## Films that contain cobalt: work function and net spin moment per atom

This memo reports work function and net spin moment per atom for 10 films that contain cobalt. All values come from WC calculations in SIESTA 5.4.2. We relax all structures with PBEsol before these calculations.

| crystal | crystal structure | film | work function (eV) | net moment per atom (μB) |
|---|---|---|---|---|
| Fe5CoNi4(110) | P2/m | 8.5 Å | 4.173 | 1.79 |
| SrCo2P2(101) | I4/mmm | 3.5 Å | 4.270 | 0.34 |
| Co2C(100) | Pnnm | 8.6 Å | 4.389 | 0.28 |
| AlCoCu(110) | I4mm | 4.0 Å | 4.421 | 0.36 |
| CoNi4(001) | C2/m | 15.7 Å | 4.428 | 0.87 |
| VAlCo2(110) | Heusler | 4.0 Å | 4.515 | 0.00 |
| AlFeCo2(110) | Heusler | 6.0 Å | 4.649 | 1.23 |
| GaCo3(0001) | P6_3/mmc | 8.1 Å | 4.745 | 1.07 |
| Co3Mo(0001) | P6_3/mmc | 6.0 Å | 4.802 | 0.43 |
| Mn2Co3Ni3(111) | – | 8 Å, Co at the surface | 4.929 | 1.65 |

We see no clear trend linking the work function to the net spin moment per atom in these data. Mn2Co3Ni3(111) has the largest work function in the table, at 4.929 eV, and Fe5CoNi4(110) the smallest, at 4.173 eV.